### Calculated change in volume per atom and distance to the site's neighbours for aluminium-doped crystals

The numbers in this table are calculated, not measured: change in volume per atom and distance to the site's neighbours for 15 aluminium-doped crystals, from SevenNet-0 runs in SevenNet.

<table>
<tr><th>crystal</th><th>crystal structure</th><th>defect</th><th>change in volume (%)</th><th>mean distance to neighbours (Å)</th></tr>
<tr><td>ZrSiO4</td><td>F-43m</td><td>Al-doped, cell of 24 atoms</td><td>3.407</td><td>1.761</td></tr>
<tr><td>Si3C5</td><td>P-43m</td><td>Al-doped, cell of 64 atoms</td><td>1.499</td><td>1.830</td></tr>
<tr><td>MgZn4O5</td><td>C2/m</td><td>Al-doped, cell of 30 atoms</td><td>0.651</td><td>1.983</td></tr>
<tr><td>HfB2</td><td>P6/mmm</td><td>Al-doped, cell of 54 atoms</td><td>2.081</td><td>2.034</td></tr>
<tr><td>Ga2SeS2</td><td>I4_1md</td><td>Al-doped, cell of 30 atoms</td><td>−0.233</td><td>2.320</td></tr>
<tr><td>Si7C</td><td>Amm2</td><td>Al-doped, cell of 32 atoms</td><td>0.674</td><td>2.347</td></tr>
<tr><td>BeCo</td><td>CsCl type</td><td>Al-doped, cell of 32 atoms</td><td>2.419</td><td>2.358</td></tr>
<tr><td>Si9Ge5</td><td>R3m</td><td>Al-doped, cell of 42 atoms</td><td>0.202</td><td>2.456</td></tr>
<tr><td>Ni</td><td>fcc</td><td>Al-doped, cell of 27 atoms</td><td>0.513</td><td>2.490</td></tr>
<tr><td>Zr3Cu4Si2</td><td>P-62m</td><td>Al-doped, cell of 27 atoms</td><td>0.789</td><td>2.508</td></tr>
<tr><td>Si3Sn</td><td>Cm</td><td>Al-doped, cell of 24 atoms</td><td>0.635</td><td>2.559</td></tr>
<tr><td>Mg2Pt</td><td>I4/mcm</td><td>Al-doped, cell of 24 atoms</td><td>−0.923</td><td>2.592</td></tr>
<tr><td>HgCdTe2</td><td>R3m</td><td>Al-doped, cell of 28 atoms</td><td>−1.113</td><td>2.685</td></tr>
<tr><td>GeSn4</td><td>C2/m</td><td>Al-doped, cell of 30 atoms</td><td>−1.444</td><td>2.708</td></tr>
<tr><td>Os</td><td>hcp</td><td>Al-doped, cell of 36 atoms</td><td>−0.376</td><td>2.748</td></tr>
</table>

There is a general tendency for a larger change in volume per atom to come with a smaller distance to the site's neighbours. Compare Al-doped Zr3Cu4Si2 with Al-doped Ga2SeS2: change in volume per atom is 0.789 % and −0.233 %, distance to the site's neighbours is 2.508 Å and 2.320 Å. So Al-doped Zr3Cu4Si2 has the larger change in volume per atom but the larger distance to the site's neighbours. Al-doped BeCo and Al-doped MgZn4O5 are another exception: Al-doped BeCo has the larger change in volume per atom (2.419 % against 0.651 %), yet its distance to the site's neighbours is larger than that of Al-doped MgZn4O5 (2.358 Å against 1.983 Å). Al-doped Os comes out with the largest distance to the site's neighbours, 2.748 Å. The smallest distance to the site's neighbours belongs to Al-doped ZrSiO4, at 1.761 Å.